Calculated band gap, electron affinity and ionisation energy for a set of films with (010) faces

Here are the calculated band gap, electron affinity and ionisation energy for 8 films with (010) faces, obtained with HSE06@PBE in GPAW 26.7.0. These values rest on structures relaxed with PBE.

```
crystal,crystal structure,film,band gap (eV),electron affinity (eV),ionisation energy (eV)
AlGaInAs3(010),Cm,6.2 Å,1.1,4.415,5.5
CaMgF4(010),Cmmm,3.6 Å,6.0,2.582,8.6
GaAlN2(010),Pmc2_1,11.0 Å,3.3,3.283,6.6
AlBN2(010),Cm,8.2 Å,3.2,2.394,5.6
Ga2S3(010),Cc,13.1 Å,2.7,4.130,6.9
Ta2O5(010),Pmmn,6.6 Å,3.7,3.101,6.8
ZrO2(010),Pca2_1,15.3 Å,5.1,3.108,8.2
Ca2PbO4(010),Pbam,5.0 Å,3.0,3.152,6.2
```

In most cases, the crystal with the larger band gap also has the higher ionisation energy. An exception is GaAlN2(010): its band gap is larger than that of Ga2S3(010) (3.3 eV against 2.7 eV), yet its ionisation energy is lower (6.6 eV against 6.9 eV).

The 3 crystals that contain aluminium have a mean ionisation energy of 5.9 eV. For the others the mean is 7.3 eV. CaMgF4(010) has the highest ionisation energy in the table (8.6 eV). The lowest ionisation energy belongs to AlGaInAs3(010) (5.5 eV).